## Crystals that contain germanium: mean nearest-neighbour distance and density

For 12 crystals that contain germanium, mean nearest-neighbour distance and density were calculated with PET-MAD-S 1.6, using UPET. The results are collected below.

```
crystal          structure  mean nearest-neighbour distance (Å)  density (g/cm³)
Si2GeO6                 C2                               1.6301             3.19
SiGeO4                Imm2                               1.6332             2.45
Mg2GeSnAs2P2            C2                               2.4485             3.76
SiGeSn                C2/m                               2.4660             4.77
Si2GeSn              P-4m2                               2.4785             4.22
RbGeCl3             P2_1/m                               2.5377             2.80
TiNbSi2Ge2              C2                               2.5841             6.28
Zn2Ge         antifluorite                               2.5868             6.34
MoSiGe              P3_212                               2.5972             7.71
HfCuGe              I4/mmm                               2.5976            11.00
NbWSi3Ge                Pm                               2.6297             8.39
Ge2Sb2Te5               Cm                               2.8177             5.94
```

A larger mean nearest-neighbour distance tends to come with a higher density. Compare Ge2Sb2Te5 and MoSiGe. With 2.8177 Å, the mean nearest-neighbour distance of Ge2Sb2Te5 is larger than the 2.5972 Å of MoSiGe, yet its density, 5.94 g/cm³, is lower than 7.71 g/cm³. The mean nearest-neighbour distance hardly separates Zn2Ge (2.5868 Å) from HfCuGe (2.5976 Å), while the density does, with 6.34 g/cm³ against 11.00 g/cm³.